The table lists the minimum direct gaps of 9 crystals of space group P2_1/c that contain oxygen, calculated with GLLB-SC in GPAW. The structures come from a prior relaxation with r2SCAN. The mean atomic mass does not come from the calculations. It follows from the formula.

| crystal | mean atomic mass (u) | minimum direct gap (eV) |
|---|---|---|
| ZrO2 | 41 | 6.7 |
| SnSiO4 | 35 | 4.5 |
| TaNO | 70 | 3.8 |
| GeSe2O6 | 36 | 6.5 |
| NbSbO4 | 46 | 3.7 |
| HfO2 | 70 | 7.1 |
| LiBO2 | 12 | 9.8 |
| K6Si2O7 | 27 | 7.9 |
| ScOF | 27 | 7.8 |

The minimum direct gap peaks at 9.8 eV for LiBO2 and bottoms out at 3.7 eV for NbSbO4. The mean atomic mass and the minimum direct gap largely move in opposite directions. HfO2 breaks the pattern relative to SnSiO4. Its mean atomic mass is higher (70 u against 35 u), and still its minimum direct gap is larger (7.1 eV against 4.5 eV).